Computed band gap, formation energy and effective electron mass of crystals that contain zinc

This table covers 9 crystals that contain zinc. Its columns show the band gap, formation energy and effective electron mass. Each value is the result of a calculation with PBEsol, done in VASP. Measured band gaps are usually larger than those from PBEsol.

```
crystal	structure	band gap (eV)	formation energy (eV/atom)	electron mass (mₑ)
MgZn3Te4	P6_3mc	1.385	-0.49	0.110
Zn2GaAgS4	Pmn2_1	1.585	-0.66	0.158
Mg2Zn2OF6	Pmmn	3.678	-2.74	0.446
MgZn3Se2S2	P3m1	1.476	-0.88	0.149
ZnBe3SO3	Pm	1.400	-1.92	0.416
Mg2Zn5CdO8	Cm	0.814	-1.72	0.183
Zn2HgS3	R3m	0.669	-0.57	0.104
CaZn2O3	I-4m2	1.419	-1.91	0.261
BaZn2F6	P-3m1	3.643	-2.66	0.608
```

At the top for formation energy stands MgZn3Te4, with -0.49 eV/atom. At the bottom stands Mg2Zn2OF6, with -2.74 eV/atom. There is a clear trend. A higher formation energy tends to come with a smaller effective electron mass. A few crystals may break it. The tendency does not hold for MgZn3Te4 and Zn2HgS3. With -0.49 eV/atom against -0.57 eV/atom, MgZn3Te4 has the higher formation energy, but with 0.110 mₑ against 0.104 mₑ, its effective electron mass is larger. 4 crystals in the table contain oxygen. Their mean formation energy is -2.07 eV/atom. For the rest, it is -1.05 eV/atom.